# Computed mean nearest-neighbour distance and surface energy across films with (001) faces

The table covers 11 films with (001) faces. Each row gives mean nearest-neighbour distance and surface energy as calculated with PET-OMat-S, using UPET 0.3.1.

```
crystal       crystal structure    film  mean nearest-neighbour distance (Å)  surface energy (J/m²)
NaTl(001)                 Fd-3m   5.8 Å                                 3.30                   0.31
BaSe(001)             rock salt   9.9 Å                                 3.29                   0.29
In(001)                   I-43d   7.3 Å                                 3.16                   0.33
CaBi2(001)                 Cmcm   4.5 Å                                 3.09                   0.42
Al5Ag(001)                 P2/m  13.9 Å                                 2.84                   0.73
BaPtAs(001)               P2_13  10.2 Å                                 2.71                   0.57
Cr3Te4(001)                C2/m  18.4 Å                                 2.70                   0.77
WSi2(001)                I4/mmm   7.8 Å                                 2.56                   2.27
W2MoSi6(001)               C222  13.2 Å                                 2.51                   1.65
Fe(001)                     bcc  11.3 Å                                 2.45                   2.67
ZnBi2O6(001)           P4_2/mnm  14.9 Å                                 2.10                   1.49
```

The surface energy and the mean nearest-neighbour distance mostly run against each other. A higher surface energy usually comes with a smaller mean nearest-neighbour distance. Compare WSi2(001) with ZnBi2O6(001). The surface energy is 2.27 J/m² for WSi2(001) and 1.49 J/m² for ZnBi2O6(001). The mean nearest-neighbour distance is 2.56 Å and 2.10 Å. So WSi2(001) has the higher surface energy and yet the larger mean nearest-neighbour distance. The mean nearest-neighbour distance is largest for NaTl(001), at 3.30 Å, and smallest for ZnBi2O6(001), at 2.10 Å.